This section reports formation energy, volume per atom and density of 11 crystals that contain niobium, computed with LDA in VASP 6.6.1. The mean atomic mass requires no calculation beyond the formula of each crystal.

| crystal | mean atomic mass (u) | formation energy (eV/atom) | volume per atom (Å³) | density (g/cm³) |
|---|---|---|---|---|
| Ti2NbWO8 (Pm) | 42 | -3.0309 | 10.7 | 6.5 |
| Ta2Nb3VN6 (P3) | 65 | -1.5140 | 10.7 | 10.0 |
| NbRuO4 (Cmmm) | 43 | -2.2284 | 10.8 | 6.6 |
| TaNbCN (Pmm2) | 75 | -0.8883 | 10.9 | 11.4 |
| TaNbN2 (P-6) | 75 | -1.5749 | 11.1 | 11.3 |
| Nb2VB3 (I4/mmm) | 45 | -0.4983 | 11.1 | 6.7 |
| HfNbC2 (Fd-3m) | 74 | -0.8197 | 11.5 | 10.7 |
| NbRe2 (CdI2 type) | 155 | 0.0071 | 15.4 | 16.8 |
| Ta3NbPt2 (Pmc2_1) | 171 | -0.3419 | 16.7 | 17.0 |
| KLiNb2S6 (R32) | 42 | -1.0237 | 20.2 | 3.5 |
| TaNb5Sb6 (Cm) | 115 | -0.1932 | 20.4 | 9.3 |

Ti2NbWO8 (volume per atom 10.7 Å³) and TaNbCN (volume per atom 10.9 Å³) are nearly matched in volume per atom. Their formation energies, -3.0309 eV/atom and -0.8883 eV/atom, are not. There is a tendency for the formation energy to be higher in crystals whose volume per atom is larger, with some exceptions. KLiNb2S6 and Nb2VB3 do not follow this tendency. KLiNb2S6 has the larger volume per atom (20.2 Å³ against 11.1 Å³), but its formation energy (-1.0237 eV/atom) is lower than that of Nb2VB3 (-0.4983 eV/atom). For the 3 crystals in the table that contain nitrogen, the volume per atom averages 10.9 Å³. The remaining crystals average 14.6 Å³.

With LDA, calculated volumes are typically slightly too small, and the densities correspondingly slightly too high. The results say nothing about whether every crystal listed can be produced. Some of them exist only on paper.